Calculated maximum atomic spin moment and maximum gap near the Fermi level for point defects in crystals that contain oxygen

The table below lists the maximum atomic spin moment and maximum gap near the Fermi level of 12 point defects in crystals that contain oxygen, all of which I calculated with HSE06@PBE in GPAW. Before these calculations I relaxed the crystal structures with a different method, PBEsol.

| crystal | crystal structure | defect | max. spin moment of an atom (μB) | max. gap near the Fermi level (eV) |
|---|---|---|---|---|
| SiGe2SnO8 | C2 | Bi-doped, cell of 24 atoms | 0.179 | 1.70 |
| ZrHfO4 | P-4m2 | 6.25% N, −1% biaxial strain in the (001) plane | 0.217 | 3.72 |
| Mg2TaMoO6 | R3 | Mg-on-Ta antisite, cell of 40 atoms | 2.237 | 1.14 |
| Li4ZrO4 | Cmcm | 6.25% N | 0.271 | 2.68 |
| Li2NbAsO6 | R3 | Mo-doped, cell of 40 atoms | 0.626 | 2.91 |
| Ta2O5 | Pbam | As-doped, cell of 28 atoms | 0.308 | 2.02 |
| Zr3HfO8 | Amm2 | 6.25% N | 0.226 | 3.15 |
| BaSb2O6 | P-31m | Sb vacancy, cell of 26 atoms | 0.414 | 1.87 |
| Cs2O | Pnnm | N-doped, cell of 24 atoms | 0.304 | 1.71 |
| SiGeN2O | Cm | Ge vacancy, cell of 29 atoms | 0.392 | 2.60 |
| Si3GeO8 | Cmmm | Ag-doped, cell of 48 atoms | 0.397 | 3.16 |
| SiGeO4 | P2_1/c | Ag-doped, cell of 36 atoms | 0.382 | 2.38 |

Between maximum atomic spin moment and maximum gap near the Fermi level there is no evident link in these data. I find the largest maximum atomic spin moment for the Mg-on-Ta antisite in Mg2TaMoO6 and the smallest for Bi-doped SiGe2SnO8, at 2.237 μB and 0.179 μB respectively.